For 15 crystals that contain manganese, the volume per atom, net spin moment per atom and formation energy given here were computed at the PBE level using VASP 6.6.1. The mean atomic mass is not a calculated result but follows directly from the chemical formula.

| crystal | structure | mean atomic mass (u) | volume per atom (Å³) | net moment per atom (μB) | formation energy (eV/atom) |
|---|---|---|---|---|---|
| MnHgPb | P-43m | 154 | 24.54 | 1.4 | 0.38 |
| YMnNi2Pb2 | Amm2 | 113 | 19.51 | 0.2 | -0.06 |
| Mn3PdSb12 | P-1 | 108 | 25.90 | 0.1 | -0.06 |
| GdMn2Sb2 | P-3m1 | 102 | 24.95 | 3.0 | -0.23 |
| TaNbMn2Ru4 | R-3m | 99 | 14.86 | 1.0 | -0.21 |
| MnZnTe2 | C2/m | 94 | 23.97 | 0.0 | -0.13 |
| Mn3Cr3Bi2 | P-6m2 | 92 | 15.76 | 0.8 | 0.45 |
| Mn3Sn | P6_3/mmc | 71 | 13.86 | 1.3 | 0.12 |
| MnCu3 | Cu3Au type | 61 | 12.72 | 1.0 | 0.12 |
| Ti3Nb2Mn7 | P-3m1 | 59 | 13.47 | 0.0 | -0.18 |
| Mn8Fe4B | Fd-3m | 52 | 11.98 | 0.8 | 0.24 |
| Ti2MnFe | P4/mmm | 52 | 13.06 | 0.1 | -0.36 |
| Mn3GeC | Pm-3m | 50 | 10.88 | 0.6 | -0.11 |
| Mn8Ga2Co13C6 | Fm-3m | 49 | 9.87 | 1.0 | 0.05 |
| Mn2Ni2N | Cmmm | 48 | 10.71 | 1.2 | -0.15 |

The highest formation energy in the table belongs to Mn3Cr3Bi2 (0.45 eV/atom), and the lowest to Ti2MnFe (-0.36 eV/atom). Comparing the formation energy with the net spin moment per atom across the table reveals no consistent pattern.